For 10 elemental crystals, the table gives the density of states near the Fermi level and Fermi velocity. The calculations used PW91 as implemented in FLEUR MaX-R8.1. Structural relaxation had been done with PBEsol before these calculations.

```
crystal  structure  DOS within 0.2 eV of the Fermi level (states/eV per atom)  mean Fermi velocity (×10⁵ m/s)
Sb             fcc                                                       0.70                           13.91
Pb             hcp                                                       0.57                           10.38
Cu             hcp                                                       0.32                           10.01
Rb             bcc                                                       0.89                            7.33
Ru             fcc                                                       1.06                            6.95
Zr             fcc                                                       1.43                            5.08
Hf             fcc                                                       1.41                            4.84
Lu             hcp                                                       1.64                            3.16
Ni             fcc                                                       1.58                            2.97
Sc             hcp                                                       1.92                            2.44
```

Of all entries, Sc has the highest density of states near the Fermi level (1.92 states/eV per atom). Cu has the lowest (0.32 states/eV per atom). The density of states near the Fermi level tends to fall as the Fermi velocity rises. Sb and Cu go against this tendency. The Fermi velocity of Sb is higher (13.91 ×10⁵ m/s against 10.01 ×10⁵ m/s), yet its density of states near the Fermi level is higher (0.70 states/eV per atom against 0.32 states/eV per atom).